# Calculated formation energy and mean nearest-neighbour distance of crystals of three elements

Using VASP 6.6.1 with r2SCAN, we obtained the formation energy and mean nearest-neighbour distance of 12 crystals of three elements, listed below. We list the mean atomic mass for reference. It follows from the formula.

| crystal | structure | formation energy (eV/atom) | mean nearest-neighbour distance (Å) | mean atomic mass (u) |
|---|---|---|---|---|
| Mg2Co3O5 | Imm2 | -1.7841 | 1.931 | 31 |
| TaVO4 | I4_1md | -2.9733 | 1.967 | 49 |
| MgZnO2 | P-6m2 | -2.2908 | 2.004 | 30 |
| Zr4Al3C6 | P6_3/mmc | -0.8073 | 2.169 | 40 |
| KAgF3 | cubic perovskite | -2.0612 | 2.336 | 41 |
| Ba3As2S8 | P-3m1 | -1.3106 | 2.380 | 63 |
| FeCoNi2 | Pm | -0.0531 | 2.443 | 58 |
| Si3Ge5Pb2 | C2 | 0.1382 | 2.467 | 86 |
| Na2IN | P-6m2 | -0.7113 | 2.541 | 47 |
| Al4NiCu | C2/m | -0.2136 | 2.597 | 38 |
| Y3InC | Pm-3m | -0.7444 | 2.663 | 79 |
| In2Ag9Au | Cmmm | -0.0507 | 2.905 | 116 |

The mean nearest-neighbour distance is largest for In2Ag9Au (2.905 Å) and smallest for Mg2Co3O5 (1.931 Å). The formation energy and the mean nearest-neighbour distance broadly rise together: where the formation energy is higher, the mean nearest-neighbour distance is mostly larger. FeCoNi2 and Y3InC go against this trend: FeCoNi2 has the higher formation energy of the two (-0.0531 eV/atom against -0.7444 eV/atom), yet its mean nearest-neighbour distance is smaller (2.443 Å against 2.663 Å). Mg2Co3O5 and MgZnO2 do not follow the tendency either, since Mg2Co3O5 has the higher formation energy (-1.7841 eV/atom vs. -2.2908 eV/atom) while its mean nearest-neighbour distance is smaller than that of MgZnO2 (1.931 Å vs. 2.004 Å).